Calculated transverse speed of sound, density, elastic constant C11 and shear modulus of crystals of space group P4/mmm

In this exercise we examine 18 crystals of space group P4/mmm. The table reports their transverse speed of sound, density, elastic constant C11 and shear modulus, each calculated with PET-OMat-S as implemented in UPET.

\begin{tabular}{lrrrr}
\hline
crystal & transverse speed of sound (km/s) & density (g/cm³) & C11 (GPa) & shear modulus (GPa) \\
\hline
CoNiSn2 & 0.93 & 9.24 & 123.86 & 8.04 \\
In2CuSn & 1.09 & 7.55 & 72.74 & 8.92 \\
La2In8Co & 2.02 & 7.49 & 97.38 & 30.66 \\
AlGa4Co5 & 2.81 & 8.38 & 211.94 & 66.06 \\
SmTi2AlN & 3.28 & 5.54 & 208.07 & 59.72 \\
Al3NiAg2 & 1.97 & 6.51 & 146.38 & 25.22 \\
Ti4Al3CoCu8 & 2.42 & 6.41 & 133.64 & 37.63 \\
HfTi3Nb2N6 & 4.10 & 7.79 & 453.57 & 130.98 \\
ZrTi2VN4 & 4.83 & 5.97 & 439.76 & 139.50 \\
Ti3AlCu2 & 2.80 & 5.50 & 140.10 & 43.23 \\
Zn2Ru4GeSn & 2.65 & 10.32 & 268.05 & 72.32 \\
HfTiC2 & 4.20 & 9.07 & 444.51 & 159.78 \\
HfNbRu4Si4 & 2.66 & 8.54 & 279.04 & 60.43 \\
Al4CuRu & 3.36 & 4.53 & 191.06 & 50.64 \\
GaHgRe2 & 1.44 & 16.13 & 63.42 & 33.56 \\
TiVC2 & 6.03 & 5.34 & 527.99 & 193.99 \\
Ni3PtMo4 & 2.90 & 11.43 & 291.57 & 95.95 \\
BaZrGa2O6 & 3.68 & 6.55 & 270.13 & 88.52 \\
\hline
\end{tabular}

The elastic constant C11 ranges from 63.42 GPa for GaHgRe2 to 527.99 GPa for TiVC2. In most cases, the crystals whose elastic constant C11 is higher are also those whose shear modulus is higher.

The tendency does not hold in every case. Compare CoNiSn2 and GaHgRe2: the former has the higher elastic constant C11 (123.86 GPa against 63.42 GPa), but its shear modulus is lower (8.04 GPa against 33.56 GPa). For the 3 crystals that contain hafnium, the mean elastic constant C11 amounts to 392.37 GPa, compared with 212.41 GPa for the remainder of the table.